WC calculations in Quantum ESPRESSO 7.5 gave the net spin moment per atom and density of states near the Fermi level listed here for 7 crystals that contain manganese. Structures: relaxed with PBE before these calculations.

```
crystal     structure  net moment per atom (μB)  DOS within 0.2 eV of the Fermi level (states/eV per atom)
MnAl4Au          I422                      0.37                                                       0.39
Mn2Al4NiHg       Pmmm                      0.54                                                       0.49
Mn2ZnAl4Ni       Pmmm                      0.56                                                       0.43
RbMnCuN2        P-4m2                      0.60                                                       0.40
LaMn2Ge2       I4/mmm                      0.83                                                       0.68
Mn2Ni2N          Cmmm                      1.25                                                       0.72
Mn3GaFe3Ge       P4mm                      1.51                                                       0.72
```

The net spin moment per atom ranges from 0.37 μB for MnAl4Au to 1.51 μB for Mn3GaFe3Ge. The density of states near the Fermi level mostly rises with the net spin moment per atom: a larger net spin moment per atom tends to come with a higher density of states near the Fermi level. Compare RbMnCuN2 and Mn2Al4NiHg: the net spin moment per atom is 0.60 μB against 0.54 μB, so larger for RbMnCuN2, but the density of states near the Fermi level of RbMnCuN2, 0.40 states/eV per atom, is lower than the 0.49 states/eV per atom of Mn2Al4NiHg.